Band gap, formation energy and density across crystals that contain tellurium

Using SIESTA 5.4.2 with PBE+D3, we obtained the band gap, formation energy and density of 8 crystals that contain tellurium, listed in the table below. The mean atomic mass listed here is derived from the formula rather than calculated.

| crystal | band gap (eV) | mean atomic mass (u) | formation energy (eV/atom) | density (g/cm³) |
|---|---|---|---|---|
| InAuTeSe (P3m1) | 0.0 | 129.6 | −0.0675 | 6.973 |
| BiSbTe2Se (P2_1/m) | 0.0 | 133.0 | −0.2667 | 6.964 |
| BiSbTe2Se (Cm) | 0.1 | 133.0 | −0.2551 | 6.827 |
| BiSbTe2Se (C2/m) | 0.0 | 133.0 | −0.2663 | 6.826 |
| Zn3Te2Se (Cmc2_1) | 1.1 | 88.4 | −0.3937 | 5.388 |
| MgZn2CdTe4 (P-4m2) | 1.4 | 97.2 | −0.4250 | 5.208 |
| MgZn4Te5 (R3m) | 1.4 | 92.4 | −0.4035 | 5.091 |
| K2Ag2TeSe (P4mm) | 0.7 | 83.4 | −0.6763 | 4.892 |

As the band gap grows, the density tends to fall, though not in every case. MgZn2CdTe4 and K2Ag2TeSe go against this tendency. MgZn2CdTe4 has the larger band gap (1.4 eV against 0.7 eV), yet its density, 5.208 g/cm³, is higher than that of K2Ag2TeSe, 4.892 g/cm³. Crystals that contain zinc (3 in the table) reach a mean band gap of 1.3 eV, compared with 0.2 eV for the rest.